Below are the minimum direct gap and density of 6 crystals that contain niobium. The values are results of r2SCAN calculations carried out with VASP 6.6.1.

```json
[
  {"crystal": "NbBiO4 (P-4m2)", "minimum direct gap (eV)": 0.93, "density (g/cm³)": 8.08},
  {"crystal": "K6TaNbSe8 (R3)", "minimum direct gap (eV)": 2.18, "density (g/cm³)": 3.62},
  {"crystal": "ScNbO4 (I-4m2)", "minimum direct gap (eV)": 2.77, "density (g/cm³)": 4.23},
  {"crystal": "K2TaNbO6 (P4mm)", "minimum direct gap (eV)": 2.83, "density (g/cm³)": 5.79},
  {"crystal": "CsNbO3 (P4mm)", "minimum direct gap (eV)": 2.99, "density (g/cm³)": 5.03},
  {"crystal": "ScNbSiGeO8 (I-4m2)", "minimum direct gap (eV)": 3.76, "density (g/cm³)": 4.68}
]
```

The minimum direct gap ranges from 0.93 eV for NbBiO4 to 3.76 eV for ScNbSiGeO8. A clear trend of the minimum direct gap with the density is not found for these crystals.

Whether all of these crystals can actually be made is not shown by such calculations. Several exist only on paper.